## Table of maximum shift of a host atom, outward shift of the neighbours and defect formation energy: point defects in crystals that contain oxygen

This table holds calculated maximum shift of a host atom, outward shift of the neighbours and defect formation energy for 18 point defects in crystals that contain oxygen. The method is MACE-MPA-0, and the program is MACE.

| crystal | crystal structure | defect | max. shift of a host atom (Å) | mean outward shift of neighbours (Å) | defect formation energy (eV) |
|---|---|---|---|---|---|
| TiSiO4 | P-6m2 | Si vacancy, cell of 35 atoms | 0.284 | −0.1 | 15.656 |
| NaNbO3 | R-3 | Nb vacancy, cell of 39 atoms | 1.117 | 0.6 | 14.044 |
| YScO3 | C2/m | Y vacancy, cell of 29 atoms | 0.253 | 0.2 | 11.828 |
| Y2ScAlO6 | R-3 | Y vacancy, cell of 39 atoms | 0.420 | 0.2 | 11.081 |
| SiSn3O8 | C2/m | Sn vacancy (site 1 of 2), cell of 35 atoms | 0.248 | 0.1 | 10.025 |
| Al3GaO6 | R-3 | Ga vacancy, cell of 39 atoms | 0.126 | 0.1 | 8.718 |
| ScGa3O6 | Cm | Ga vacancy (site 2 of 3), cell of 29 atoms | 0.462 | 0.2 | 8.085 |
| Si3SnO8 | Cmmm | O vacancy (next to 3 Si), cell of 23 atoms | 0.249 | 0.2 | 6.466 |
| Si2N2O | Cmc2_1 | O vacancy, cell of 39 atoms | 0.244 | −0.2 | 6.131 |
| ZrHf3O8 | Amm2 | O vacancy (site 4 of 6), cell of 23 atoms | 0.127 | 0.1 | 5.956 |
| AlGa2InO6 | Cm | O vacancy (next to 2 Al), cell of 29 atoms | 0.684 | 0.1 | 5.901 |
| ZrNbO4 | P-4m2 | O vacancy (next to 2 Nb), cell of 23 atoms | 0.364 | −0.4 | 4.781 |
| MgZn4CdO6 | P2/m | O vacancy (site 3 of 4), cell of 23 atoms | 0.046 | 0.0 | 4.582 |
| MgZn7O8 | P3m1 | O vacancy (site 7 of 8), cell of 47 atoms | 0.324 | −0.3 | 4.205 |
| MgSn2O4 | Imma | O vacancy (3-fold site), cell of 27 atoms | 0.596 | 0.0 | 3.280 |
| SrRuO3 | Cmcm | Ru vacancy, cell of 29 atoms | 0.423 | 0.3 | 1.805 |
| CdCu2SnO4 | P312 | Cu vacancy, cell of 23 atoms | 0.171 | 0.1 | 0.884 |
| LaYO3 | C2/m | Y-on-La antisite, cell of 30 atoms | 0.791 | −0.1 | −0.281 |

The outward shift of the neighbours does not follow the maximum shift of a host atom in any clear way. The largest maximum shift of a host atom belongs to the Nb vacancy in NaNbO3 (1.117 Å), the smallest to the O vacancy in MgZn4CdO6 (0.046 Å). The defects are neutral. Their energies are for atoms exchanged with the pure elements.